Table of formation energy, density and mean nearest-neighbour distance for crystals that contain fluorine

This table collects calculated values of formation energy, density and mean nearest-neighbour distance for 15 crystals that contain fluorine. The calculations used SevenNet-l3i5 as implemented in SevenNet. The formula alone fixes the mean atomic mass listed in the table.

```
crystal                formation energy (eV/atom)  mean atomic mass (u)  density (g/cm³)  mean nearest-neighbour distance (Å)
GaH3NF3 (Aem2)                              -1.59                 17.97             3.14                                1.472
MgZnF4 (Cmmm)                               -2.96                 27.61             3.90                                2.024
KNbF6 (P4_2/mcm)                            -3.15                 30.75             2.85                                2.031
Y3AlF12 (Im-3m)                             -3.94                 32.60             2.86                                2.022
KYF4 (R-3m)                                 -3.75                 34.00             3.41                                2.326
AgHF2 (R-3m)                                -1.33                 36.72             4.09                                1.494
CuF (I4/mmm)                                -0.95                 41.27             5.75                                2.188
Lu2YF9 (P-3m1)                              -4.15                 50.82             5.91                                2.220
Sr2Ti2As2OF2 (I4/mmm)                       -2.41                 52.76             4.85                                2.395
Ba3SrCl4F4 (I4mm)                           -3.30                 59.78             4.24                                2.794
SrZnAsF (P4/nmm)                            -1.92                 61.73             5.20                                2.551
Sr2Ti2Sb2OF2 (I4/mmm)                       -2.27                 63.17             5.21                                2.437
AgAuF4 (I4/mcm)                             -1.16                 63.47             6.68                                2.083
Cs2CdCl3F (I4mm)                            -1.86                 71.94             3.60                                2.676
TiTl3F6 (Fm-3m)                             -2.44                 77.50             6.37                                2.301
```

The mean nearest-neighbour distance broadly follows the mean atomic mass. TiTl3F6 and Ba3SrCl4F4 form an exception. The mean atomic mass of TiTl3F6 (77.50 u) is higher than that of Ba3SrCl4F4 (59.78 u). Even so, the mean nearest-neighbour distance of TiTl3F6 (2.301 Å) is smaller than that of Ba3SrCl4F4 (2.794 Å).

The tendency also fails for AgAuF4 and KYF4. The mean atomic mass is higher for AgAuF4 (63.47 u) than for KYF4 (34.00 u). The mean nearest-neighbour distance, by contrast, is smaller for AgAuF4 (2.083 Å) than for KYF4 (2.326 Å). At 2.794 Å, the mean nearest-neighbour distance of Ba3SrCl4F4 is the largest in the table. At the other end stands GaH3NF3, with 1.472 Å. A calculation of this kind does not prove that a crystal can be made. Some of the crystals here exist only on paper.